The values in this table are calculated distance to the site's neighbours and maximum atomic spin moment for 17 point defects in crystals that contain oxygen, obtained with HSE06 as implemented in the unnamed plane-wave code.

```json
[
  {"crystal": "HfNb3O6", "crystal structure": "R-3", "defect": "Y-doped, cell of 40 atoms", "mean distance to neighbours (Å)": 2.215, "max. spin moment of an atom (μB)": 0.166},
  {"crystal": "La2MgGeO6", "crystal structure": "R-3", "defect": "Sb-doped, cell of 70 atoms", "mean distance to neighbours (Å)": 2.071, "max. spin moment of an atom (μB)": 0.229},
  {"crystal": "In2Si2O7", "crystal structure": "C2/m", "defect": "Pb-doped, cell of 33 atoms", "mean distance to neighbours (Å)": 2.346, "max. spin moment of an atom (μB)": 0.232},
  {"crystal": "BaGeB2O6", "crystal structure": "R-3", "defect": "P-doped, cell of 40 atoms", "mean distance to neighbours (Å)": 1.885, "max. spin moment of an atom (μB)": 0.305},
  {"crystal": "MgO2", "crystal structure": "Pa-3", "defect": "Bi-doped, cell of 48 atoms", "mean distance to neighbours (Å)": 2.337, "max. spin moment of an atom (μB)": 0.464},
  {"crystal": "SrSc2O4", "crystal structure": "Cmcm", "defect": "K-doped, cell of 42 atoms", "mean distance to neighbours (Å)": 2.600, "max. spin moment of an atom (μB)": 0.471},
  {"crystal": "SrZrO3", "crystal structure": "Pnma", "defect": "4.17% P", "mean distance to neighbours (Å)": 2.468, "max. spin moment of an atom (μB)": 0.489},
  {"crystal": "Ta2O5", "crystal structure": "Pmmn", "defect": "12.5% Rh", "mean distance to neighbours (Å)": 1.938, "max. spin moment of an atom (μB)": 0.807},
  {"crystal": "LiNbO3", "crystal structure": "R3c", "defect": "25% Si", "mean distance to neighbours (Å)": 1.799, "max. spin moment of an atom (μB)": 1.099},
  {"crystal": "HfO2", "crystal structure": "P4_2/nmc", "defect": "12.5% W", "mean distance to neighbours (Å)": 2.006, "max. spin moment of an atom (μB)": 1.127},
  {"crystal": "GeO2", "crystal structure": "P4_12_12", "defect": "Cu-doped, cell of 24 atoms", "mean distance to neighbours (Å)": 1.801, "max. spin moment of an atom (μB)": 1.130},
  {"crystal": "ZrO2", "crystal structure": "P2_1/c", "defect": "25% Ru", "mean distance to neighbours (Å)": 2.150, "max. spin moment of an atom (μB)": 1.298},
  {"crystal": "SnO2", "crystal structure": "P4_2/mnm", "defect": "Ru-doped, cell of 24 atoms", "mean distance to neighbours (Å)": 1.997, "max. spin moment of an atom (μB)": 1.366},
  {"crystal": "SrRuP2O8", "crystal structure": "C2/m", "defect": "Ge-doped, cell of 36 atoms", "mean distance to neighbours (Å)": 1.748, "max. spin moment of an atom (μB)": 1.507},
  {"crystal": "CaRuPb2O6", "crystal structure": "R-3", "defect": "Bi-doped, cell of 30 atoms", "mean distance to neighbours (Å)": 2.356, "max. spin moment of an atom (μB)": 1.719},
  {"crystal": "RuO2", "crystal structure": "P4_2/mnm", "defect": "Mn-doped, cell of 24 atoms", "mean distance to neighbours (Å)": 1.908, "max. spin moment of an atom (μB)": 2.798},
  {"crystal": "Ti2O", "crystal structure": "CdI2 type", "defect": "Mn-doped, cell of 27 atoms", "mean distance to neighbours (Å)": 2.309, "max. spin moment of an atom (μB)": 4.091}
]
```

Of all entries, K-doped SrSc2O4 has the largest distance to the site's neighbours (2.600 Å) and Ge-doped SrRuP2O8 the smallest (1.748 Å). Within this table, the maximum atomic spin moment does not follow the distance to the site's neighbours in any clear way. Averaged over the 3 crystals that contain germanium, the distance to the site's neighbours is 1.919 Å. For the rest it is 2.155 Å.